Table of net spin moments per atom for crystals that contain niobium

We have now calculated the net spin moments per atom for 13 crystals that contain niobium, using PBEsol in VASP 6.6.1, and the results are collected in the table. We did not calculate the mean atomic mass. It is simply worked out from the formula.

| crystal | mean atomic mass (u) | net moment per atom (μB) |
|---|---|---|
| GdNbO4 (I4_1/a) | 52 | 1.17 |
| NbAl2Co8Ag (P3m1) | 61 | 0.60 |
| LiNbVO4 (P4_322) | 31 | 0.42 |
| NbV3O8 (Cm) | 31 | 0.33 |
| NbMnP (Pnma) | 60 | 0.31 |
| NbMnC2 (Amm2) | 43 | 0.22 |
| Nb2VWO8 (Cmm2) | 46 | 0.19 |
| NbVCo3Cu3 (P-4m2) | 64 | 0.18 |
| Li3NbV3O8 (C2/m) | 26 | 0.12 |
| Nb3MoO8 (Cmmm) | 42 | 0.10 |
| TiNbCo4 (Pmma) | 63 | 0.08 |
| Ti3NbO8 (Cmmm) | 30 | 0.08 |
| Ti2TaNbO8 (Pmmm) | 41 | 0.01 |

GdNbO4 comes out on top for net spin moment per atom with 1.17 μB, while Ti2TaNbO8 sits at the bottom with 0.01 μB. We see no clear relation between the net spin moment per atom and the mean atomic mass in this table.